## Computed density and volume per atom of crystals of space group Cm

Below are the density and volume per atom of 8 crystals of space group Cm. None of these numbers are measured. They come from PBE+D3(BJ) calculations done in the unnamed code.

| crystal | density (g/cm³) | volume per atom (Å³) |
|---|---|---|
| TaNbWSe5S | 8.05 | 20.27 |
| NbW2Se3S3 | 7.77 | 18.85 |
| ReMoSe2S2 | 7.65 | 18.24 |
| Re2WMo2S10 | 6.82 | 17.34 |
| MgSn5O6 | 5.71 | 17.29 |
| Al2GaIn3Se6 | 5.48 | 23.79 |
| Al2GaIn3Se3S3 | 4.41 | 25.16 |
| NaZr2HO5 | 4.11 | 12.87 |

At the top end of the density column sits TaNbWSe5S with 8.05 g/cm³. At the bottom end sits NaZr2HO5 with 4.11 g/cm³. For these crystals, knowing the volume per atom does not help much in guessing the density. Density is the mean atomic mass divided by the volume per atom. With the mass in u and the volume in Å³, multiply by 1.6605 to get g/cm³. Averaged over the 3 entries that contain tungsten, the density is 7.55 g/cm³, compared with 5.47 g/cm³ for the remaining ones.